### Formation energy, Debye temperature, maximum zone-centre phonon frequency without LO shift and mean nearest-neighbour distance of crystals of three elements

Listed here are 11 crystals of three elements together with their formation energy, Debye temperature, maximum zone-centre phonon frequency without LO shift and mean nearest-neighbour distance. The values come from PBE calculations run in SIESTA 5.4.2.

| crystal | formation energy (eV/atom) | elastic Debye temperature (K) | max. phonon at Γ, no LO shift (cm⁻¹) | mean nearest-neighbour distance (Å) |
|---|---|---|---|---|
| La2Ir2I (P6_3/mmc) | -1.0278 | 174 | 209 | 2.98 |
| InAu2Pd (Pmmm) | -0.2829 | 189 | 161 | 2.92 |
| LaPtSb (P-6m2) | -1.1055 | 187 | 183 | 2.92 |
| LiMg2Pt (Heusler) | -0.6232 | 313 | 381 | 2.79 |
| InAlSb2 (R3m) | -0.1442 | 231 | 304 | 2.74 |
| ZnHgSe2 (P3m1) | -0.4505 | 174 | 201 | 2.58 |
| Al2SbAs (P-4m2) | -0.3178 | 330 | 353 | 2.57 |
| Al3SbAs2 (P3m1) | -0.3662 | 344 | 363 | 2.52 |
| NbNiSi (half-Heusler) | -0.3750 | 451 | 304 | 2.46 |
| LiAgO (P4/mmm) | -0.9287 | 348 | 536 | 2.11 |
| FeCu2H6 (Fm-3m) | 0.2642 | 271 | 1883 | 1.70 |

For ZnHgSe2 and Al2SbAs, the mean nearest-neighbour distance is almost the same (2.58 Å against 2.57 Å), whereas the Debye temperature differs clearly (174 K against 330 K). As a rule, the Debye temperature is lower where the mean nearest-neighbour distance is larger, though the trend is not strict. For Al3SbAs2 and FeCu2H6, the relation is reversed. The mean nearest-neighbour distance of Al3SbAs2 is larger (2.52 Å against 1.70 Å), but its Debye temperature is higher (344 K against 271 K). InAu2Pd and ZnHgSe2 likewise depart from the pattern. The mean nearest-neighbour distance is larger for InAu2Pd (2.92 Å) than for ZnHgSe2 (2.58 Å), whereas the Debye temperature is higher for InAu2Pd (189 K) than for ZnHgSe2 (174 K).